The following table contains elastic constant C11 and bulk modulus for 16 crystals of space group I-4m2 that contain phosphorus. The values were calculated with UPET at the PET-OMat-S level.

```
crystal,C11 (GPa),bulk modulus (GPa)
B3PN2,509.22,255.0
Al3PN2,239.24,139.6
Al3P2N,205.58,105.5
Ga2BAsP2,168.71,89.7
In2BP3,129.28,79.0
Al5As3P2,137.22,72.7
AlGa2AsP2,139.38,72.1
Ga2InP3,129.32,69.5
Al2TlP3,125.98,68.8
AlGa4As3P2,128.74,66.0
Ga2InAsP2,120.91,64.4
Ga3As2P,125.92,63.9
Ga2TlP3,115.80,61.8
In3AsP2,99.35,54.0
In2TlP3,97.49,53.7
In5SbP4,93.29,52.1
```

Crystals with a higher elastic constant C11 tend to have a higher bulk modulus as well. This tendency is not followed by AlGa2AsP2 and In2BP3. Although AlGa2AsP2 has the higher elastic constant C11 (139.38 GPa against 129.28 GPa), its bulk modulus is lower (72.1 GPa against 79.0 GPa). When the 3 crystals that contain nitrogen are taken separately, their mean bulk modulus is 166.7 GPa, against 66.7 GPa for all others. When one element is replaced by its heavier group homologues, as in Al2TlP3 68.8 GPa, Ga2TlP3 61.8 GPa, In2TlP3 53.7 GPa, the bulk modulus is found to decrease at each step. The bulk modulus ranges from 52.1 GPa for In5SbP4 to 255.0 GPa for B3PN2.